Using LAMMPS with EAM, we calculated the elastic constant C11, volume per atom, elastic constant C12 and elastic constant C13 of 8 crystals that contain copper. The table summarizes the values.

| crystal | structure | C11 (GPa) | volume per atom (Å³) | C12 (GPa) | C13 (GPa) |
|---|---|---|---|---|---|
| Cu2AgPt | P4/mmm | 189.4 | 13.66 | 22.1 | 110 |
| Al4Cu | R-3m | 143.9 | 15.75 | 72.1 | 60 |
| CoCu2Ag3 | P4mm | 160.0 | 14.60 | 80.5 | 114 |
| Al3NiCuPt | P3m1 | 140.4 | 13.68 | 83.4 | 60 |
| Co2NiCu2 | R3m | 260.4 | 11.37 | 105.1 | 80 |
| Ti2TaCu3 | P3m1 | 94.7 | 15.14 | 144.1 | 54 |
| Co3Ni2Cu3 | P-6m2 | 148.2 | 12.56 | 148.6 | 66 |
| TiTaCu2 | P-6m2 | 99.3 | 14.66 | 173.6 | 55 |

The elastic constant C11 and the volume per atom mostly move in opposite directions. A crystal with a higher elastic constant C11 usually has a smaller volume per atom. Compare Al4Cu and TiTaCu2: the elastic constant C11 is higher for Al4Cu (143.9 GPa as opposed to 99.3 GPa), yet the volume per atom of Al4Cu is larger, at 15.75 Å³ against 14.66 Å³. At the upper end of the volume per atom values is Al4Cu, with 15.75 Å³. At the lower end is Co2NiCu2, with 11.37 Å³.